The following table gathers 13 films with (100) faces, together with their minimum direct gap, ionisation energy and electron affinity as calculated at the PBE level in SIESTA 5.4.2. The structures entering these calculations come from an earlier relaxation with LDA.

```
crystal,crystal structure,film,minimum direct gap (eV),ionisation energy (eV),electron affinity (eV)
K2NiAs2(100),Cmcm,6.4 Å,0.505,1.238,0.7
LiAgS(100),Cmcm,4.5 Å,2.539,5.415,3.0
SnPb4Se5(100),I4/mmm,4.3 Å,1.447,4.546,3.2
In5SbAs2P2(100),I-4m2,4.3 Å,1.260,4.634,3.4
Mg3Zn2O5(100),C2/m,17.1 Å,0.163,3.804,3.6
CsPbBr3(100),I4/mcm,4.0 Å,1.744,5.421,3.7
Sc2InN3(100),C2/m,9.5 Å,0.177,3.882,3.7
Ti2Ni2SiGe(100),Pmn2_1,3.6 Å,0.180,4.233,4.1
ZrTiO4(100),P2_1,9.7 Å,2.563,7.005,4.4
Ga2O3(100),C2/m,5.9 Å,2.388,6.939,4.6
B3SbAs2(100),Imm2,6.9 Å,0.681,5.081,4.6
HfTiO4(100),P-42_1m,7.0 Å,2.756,7.348,4.7
SiPbO4(100),Pmn2_1,6.0 Å,0.409,7.377,7.0
```

If you plot the electron affinity against the ionisation energy, most points follow a rising trend, so a higher ionisation energy usually means a larger electron affinity. You can see an exception in LiAgS(100) and Sc2InN3(100): LiAgS(100) has the higher ionisation energy of the two, 5.415 eV compared with 3.882 eV, and still its electron affinity (3.0 eV) is smaller than that of Sc2InN3(100) (3.7 eV). The 5 crystals that contain oxygen have a mean electron affinity of 4.9 eV, while the others average 3.3 eV.